Table: effective electron mass, band gap and effective hole mass of crystals of two elements

For 6 crystals of two elements, the effective electron mass, band gap and effective hole mass were calculated with PBE+D3(BJ) using GPAW. The results are tabulated below. The calculations started from structures already relaxed with PBE. The mean atomic mass was added from the formula and did not come from the calculations.

| crystal | electron mass (mₑ) | mean atomic mass (u) | band gap (eV) | hole mass (mₑ) |
|---|---|---|---|---|
| CdSb2 (Pna2_1) | 0.115 | 118.64 | 0.56 | 0.36 |
| AlSb (wurtzite) | 0.151 | 74.37 | 0.99 | 0.20 |
| AlAs (wurtzite) | 0.185 | 50.95 | 1.71 | 0.27 |
| Ga2O3 (R-3c) | 0.206 | 37.49 | 2.36 | 1.41 |
| NaS (P-62m) | 0.383 | 27.52 | 0.85 | 1.07 |
| CdP2 (Pna2_1) | 0.537 | 58.12 | 1.42 | 0.55 |

The largest effective hole mass in the table was found for Ga2O3, at 1.41 mₑ. The smallest effective hole mass was that of AlSb, at 0.20 mₑ. Crystals with a larger effective hole mass mostly had a lower mean atomic mass. Against this tendency, the mean atomic mass of CdSb2 (118.64 u) was higher than that of AlSb (74.37 u), even though CdSb2 had the larger effective hole mass (0.36 mₑ against 0.20 mₑ).